**Calculated maximum gap near the Fermi level and distance to the site's neighbours of point defects in crystals that contain molybdenum**

Here we collect calculated values of the maximum gap near the Fermi level and distance to the site's neighbours for 6 point defects in crystals that contain molybdenum. Every value comes from PBE calculations run in VASP.

```
crystal    crystal structure                                                              defect  max. gap near the Fermi level (eV)  mean distance to neighbours (Å)
TiV2MoO10               P4mm                                           N-doped, cell of 28 atoms                                0.38                            1.811
Ca2WMoO8                 I-4                                           Y-doped, cell of 24 atoms                                3.37                            2.397
WMoO6                   P4mm  V-doped, −1.5% biaxial strain in the (001) plane, cell of 32 atoms                                0.24                            1.822
CaMoO4                I4_1/a                                                             6.25% N                                2.16                            1.838
MoTeS                      –                                                       25% Sb, sheet                                0.68                            2.799
SrMoO4                I4_1/a                                           V-doped, cell of 24 atoms                                3.38                            1.733
```

Of the crystals listed, MoTeS with 25% Sb has the largest distance to the site's neighbours (2.799 Å) and V-doped SrMoO4 the smallest (1.733 Å). The maximum gap near the Fermi level and the distance to the site's neighbours show no obvious connection across these crystals. The crystals Y-doped Ca2WMoO8 and V-doped SrMoO4 have nearly the same maximum gap near the Fermi level (3.37 eV and 3.38 eV) but clearly different distances to the site's neighbours (2.397 Å and 1.733 Å).